For this exercise we calculated the minimum direct gaps of 11 crystals that contain oxygen with PBEsol+D3(BJ), using VASP, and collected the results in the table. The structures used here were not relaxed with the same method: they had been relaxed with r2SCAN beforehand. The mean atomic mass in the table is not a result of the calculations. It follows from the formula alone.

\begin{tabular}{lrrr}
\hline
crystal & structure & minimum direct gap (eV) & mean atomic mass (u) \\
\hline
BaSn2PbO6 & P4/mmm & 1.829 & 67.8 \\
LaSO & Cmce & 1.944 & 62.3 \\
BaCaSn2O6 & P4/mmm & 2.011 & 51.1 \\
InGaZnO4 & R3m & 1.151 & 44.8 \\
MgCdO2 & Pmmn & 1.566 & 42.2 \\
CaLaAlO4 & I4mm & 3.331 & 38.6 \\
CaZn3O4 & Amm2 & 1.156 & 37.5 \\
SnSiO4 & Cmmm & 2.154 & 35.1 \\
MgZnO2 & Pmmn & 2.861 & 30.4 \\
CaMgO2 & Pmmn & 4.193 & 24.1 \\
Al2O3 & R-3c & 6.145 & 20.4 \\
\hline
\end{tabular}

Of the crystals in the table, Al2O3 has the largest minimum direct gap, 6.145 eV, and InGaZnO4 has the smallest, 1.151 eV. In most cases, the crystal with the higher mean atomic mass has the smaller minimum direct gap.

A counterexample is found in BaCaSn2O6 and CaZn3O4: 51.1 u against 37.5 u in mean atomic mass, so BaCaSn2O6 has the higher mean atomic mass, but 2.011 eV against 1.156 eV in minimum direct gap, so its minimum direct gap is larger. BaSn2PbO6 and InGaZnO4 likewise do not follow the pattern, because BaSn2PbO6 combines the higher mean atomic mass (67.8 u versus 44.8 u) with a minimum direct gap that is larger (1.829 eV versus 1.151 eV).